### Calculated density of states near the Fermi level and change in volume per atom of point defects in crystals that contain nickel

The table below lists the density of states near the Fermi level and change in volume per atom of 19 point defects in crystals that contain nickel, calculated at the PBEsol level with VASP.

```
crystal     crystal structure                                           defect  DOS within 0.4 eV of the Fermi level (states/eV per atom)  change in volume (%)
NiIrSi2                Pmn2_1                                         12.5% Cu                                                        0.2                  -0.8
CoNi3Si8                 Cmmm                       Ag-doped, cell of 24 atoms                                                        0.3                   4.5
Al5Ni3                 P4/mmm                                         8.33% Au                                                        0.4                   2.3
LuNi2B2C               I4/mmm                        O-doped, cell of 30 atoms                                                        0.4                   1.1
NiSi                    P2_13                                         12.5% Ge                                                        0.4                   1.7
Ni3Cu3Sn2               P-6m2                                         16.7% Co                                                        0.6                  -1.2
NiBi                NiAs type                                           25% Sb                                                        0.6                  -2.7
Mn3Ni3AsP2                P-6                                         16.7% Bi                                                        0.7                   5.2
ZnNi                   P4/mmm                                           25% Fe                                                        0.7                   1.5
LaZnNi                  P-62m                       Fe-doped, cell of 27 atoms                                                        0.7                   0.3
ScNi                   P4/mmm  6.25% Pt, +3% biaxial strain in the (001) plane                                                        0.7                   0.4
ScNi2             cubic Laves                       Zr-doped, cell of 24 atoms                                                        0.8                   0.2
ScNi3              Cu3Au type                                         4.17% Co                                                        1.0                  -0.1
NiMo                   P4/mmm   25% W, +1.6% biaxial strain in the (001) plane                                                        1.0                   0.1
CoNiCu2                 I-4m2                                           20% Fe                                                        1.0                   0.5
CoNiPt                   P3m1                                         11.1% Cu                                                        1.2                   0.2
NiRu2                   P-3m1                                           25% Ag                                                        1.2                   3.7
NiPd                     R-3m                                           25% In                                                        1.2                   3.9
Ni2Pt                   P-3m1                                         5.56% Al                                                        1.4                   0.5
```

The density of states near the Fermi level does not follow the change in volume per atom in any evident way across this set. The change in volume per atom ranges from -2.7 % for NiBi with 25% Sb to 5.2 % for Mn3Ni3AsP2 with 16.7% Bi.